Crystals of space group P2/m: minimum direct gaps

The following table gives calculated minimum direct gaps for 9 crystals of space group P2/m. The calculations used r2SCAN+rVV10 and were carried out with VASP. Structural relaxation was carried out separately, with PBEsol, before the properties were computed. The mean atomic mass is determined by the formula and is therefore independent of the method used.

| crystal | minimum direct gap (eV) | mean atomic mass (u) |
|---|---|---|
| TiGe3O8 | 1.82 | 32.8 |
| Nb2O5 | 2.91 | 38.0 |
| Ge3SnO8 | 1.87 | 38.7 |
| AlInCu2O4 | 1.50 | 41.6 |
| HfGe3O8 | 2.19 | 43.7 |
| ScInCu2O4 | 1.74 | 43.9 |
| RbMg4ScAs4 | 0.83 | 52.7 |
| SrCaMg4Sb4 | 1.14 | 71.2 |
| SrYbMg4Sb4 | 1.00 | 84.5 |

In general, a higher mean atomic mass is accompanied by a smaller minimum direct gap, with some exceptions. HfGe3O8 and TiGe3O8 run against the tendency: with a mean atomic mass of 43.7 u against 32.8 u, HfGe3O8 has the higher mean atomic mass, whereas its minimum direct gap, 2.19 eV against 1.82 eV, is larger. For the 6 crystals that contain oxygen, the minimum direct gap averages 2.00 eV. The other crystals average 0.99 eV. Within the table, the minimum direct gap is largest for Nb2O5, at 2.91 eV, and smallest for RbMg4ScAs4, at 0.83 eV. A similar mean atomic mass does not imply a similar minimum direct gap: Nb2O5 (38.0 u, 2.91 eV) and Ge3SnO8 (38.7 u, 1.87 eV) are an example.